This table holds transverse speed of sound and Young's modulus for 14 crystals that contain indium, each obtained from r2SCAN+D3(BJ) calculations run in the unnamed code.

| crystal | structure | transverse speed of sound (km/s) | Young's modulus (GPa) |
|---|---|---|---|
| AlInSbAs | P3m1 | 2.463 | 76.78 |
| InSb | zinc blende | 2.007 | 58.76 |
| GaInCu2O4 | P-3m1 | 2.700 | 127.71 |
| InAgSe2 | I-42d | 1.492 | 35.40 |
| AlInCu2O4 | P-3m1 | 2.970 | 141.93 |
| Al3Ga2InAs6 | P31m | 3.003 | 105.87 |
| In6Sb2As3P | P31m | 2.125 | 64.93 |
| AgInTe2 | I-42d | 1.532 | 37.76 |
| Sc3Ga2InN6 | R3 | 3.444 | 155.46 |
| ZnGaIn3CdO8 | R3m | 2.879 | 150.89 |
| GaInSb2 | P-4m2 | 2.194 | 68.90 |
| Al3Ga2InN6 | P31m | 4.613 | 274.38 |
| AlInAsP | P3m1 | 2.955 | 96.29 |
| InP | zinc blende | 2.687 | 88.79 |

As a rule, the entries with higher transverse speeds of sound also show higher Young's moduli. Al3Ga2InAs6 and ZnGaIn3CdO8 go against this: Al3Ga2InAs6 has the higher transverse speed of sound (3.003 km/s against 2.879 km/s), yet its Young's modulus is lower, 105.87 GPa against 150.89 GPa. Mean Young's modulus: 147.20 GPa for the 6 entries that contain gallium, 75.08 GPa for the rest.